We calculated the defect formation energy, maximum shift of a host atom and outward shift of the neighbours of 10 point defects in crystals that contain oxygen using MACE-MPA-0+D3(BJ) as implemented in MACE. The table below collects the values.

```
crystal    crystal structure                                             defect  defect formation energy (eV)  max. shift of a host atom (Å)  mean outward shift of neighbours (Å)
BaSrTi2O6               Pmm2                Sr-on-Ti antisite, cell of 30 atoms                          7.50                           0.78                                  0.24
ZrO2                P4_2/nmc                       Zr vacancy, cell of 23 atoms                          5.17                           0.54                                  0.33
GaInO3                    Cm  Ga-on-In antisite (6-fold site), cell of 30 atoms                         -0.73                           0.30                                 -0.03
MgZnO2                   R3m                       Zn vacancy, cell of 27 atoms                          4.93                           0.22                                  0.19
Cd2SnO4               spinel                       Sn vacancy, cell of 27 atoms                          9.68                           0.20                                  0.20
MgSb2O6             P4_2/mnm          O vacancy (site 2 of 2), cell of 35 atoms                          4.17                           0.20                                  0.08
ZnO              zinc blende                       Zn vacancy, cell of 31 atoms                          1.61                           0.13                                  0.13
AlGaO3                   R-3                Al-on-Ga antisite, cell of 40 atoms                         -2.83                           0.07                                 -0.05
ThSeO                 P4/nmm                       Se vacancy, cell of 23 atoms                          3.90                           0.06                                 -0.03
ZrHf3O8                P-4m2  Zr-on-Hf antisite (site 1 of 2), cell of 48 atoms                          0.62                           0.03                                  0.03
```

Crystals with a larger maximum shift of a host atom mostly had a larger outward shift of the neighbours as well. A counterexample came from the Ga-on-In antisite in GaInO3 and the Zn vacancy in ZnO: with 0.30 Å the maximum shift of a host atom of the Ga-on-In antisite in GaInO3 was larger than the 0.13 Å of the Zn vacancy in ZnO, but its outward shift of the neighbours of -0.03 Å was smaller than 0.13 Å.